**Films that contain silicon: calculated band gap, electron affinity and ionisation energy**

The table below summarises the band gap, electron affinity and ionisation energy of 10 films that contain silicon. All values were obtained from r2SCAN calculations performed in GPAW. Structural relaxation was carried out beforehand at the PBE level.

```
crystal         crystal structure                    film  band gap (eV)  electron affinity (eV)  ionisation energy (eV)
SiGe5(010)                   Imm2        18.2 Å, H-capped          0.743                   3.773                    4.52
SiGe(100)                    Pnma         9.8 Å, H-capped          0.914                   3.675                    4.59
SiGe3(11-20)                 P3m1        12.0 Å, H-capped          1.130                   3.464                    4.59
SiGeSn2(110)                 C2/m        12.2 Å, H-capped          1.065                   3.834                    4.90
Si2GeC(100)                Pmn2_1                   8.6 Å          0.531                   4.428                    4.96
HfSiSe(100)                P4/nmm                   3.6 Å          0.207                   4.795                    5.00
CdSiAs2(11-20)                  –  8 Å, As at the surface          0.518                   4.572                    5.09
SiGeSn(010)                    Cm         4.2 Å, H-capped          2.145                   3.011                    5.16
SiC(110)              zinc blende        15.5 Å, H-capped          2.078                   3.180                    5.26
SiO2(100)                       –   8 Å, O at the surface          5.440                   3.656                    9.10
```

A larger electron affinity is, for the most part, accompanied by a smaller band gap. Comparing SiO2(100) with SiC(110) illustrates a departure from the trend. With an electron affinity of 3.656 eV against 3.180 eV, SiO2(100) might be expected to follow the pattern, yet its band gap of 5.440 eV is larger than the 2.078 eV found for SiC(110). The largest band gap in the table belongs to SiO2(100) (5.440 eV), and the smallest to HfSiSe(100) (0.207 eV).